None of the values below were measured. The mean nearest-neighbour distance, shear modulus, Poisson's ratio and entropy at 298 K of these 12 crystals of three elements were calculated with PBEsol in Quantum ESPRESSO.

```
crystal	mean nearest-neighbour distance (Å)	shear modulus (GPa)	Poisson's ratio	entropy at 298 K (J/(K·mol of atoms))
KLiS (P4/nmm)	2.720	19	0.2400	29
Nb6SnSb (Pm-3)	2.680	67	0.3364	33
NaCoO2 (R-3m)	2.024	94	0.2460	15
BaICl (P4/nmm)	3.239	13	0.3050	47
ZrPd2Si2 (I4/mmm)	2.470	60	0.3466	30
Mg8SiGe3 (Pm-3m)	2.747	43	0.1844	29
Cs3RbBr4 (Pm-3m)	3.559	6	0.3005	58
ZrTiO4 (I4_1/amd)	1.849	54	0.3767	19
HfSO (P2_13)	2.233	62	0.3227	23
Rb4ICl3 (Pm-3m)	3.396	7	0.2835	53
YPO4 (I4_1/amd)	1.675	63	0.3112	16
In2AsP (I-42d)	2.570	29	0.2947	36
```

Looking at entropy at 298 K alone, Cs3RbBr4 leads with 58 J/(K·mol of atoms), and NaCoO2 trails with 15 J/(K·mol of atoms). As a rule, entropy at 298 K and mean nearest-neighbour distance rise together in this table.

In2AsP and Mg8SiGe3 go against this tendency. In2AsP has the higher entropy at 298 K (36 J/(K·mol of atoms) against 29 J/(K·mol of atoms)), yet its mean nearest-neighbour distance is smaller than that of Mg8SiGe3: 2.570 Å compared with 2.747 Å. For entropy at 298 K, the 4 crystals that contain oxygen average 18 J/(K·mol of atoms), against 39 J/(K·mol of atoms) for the others.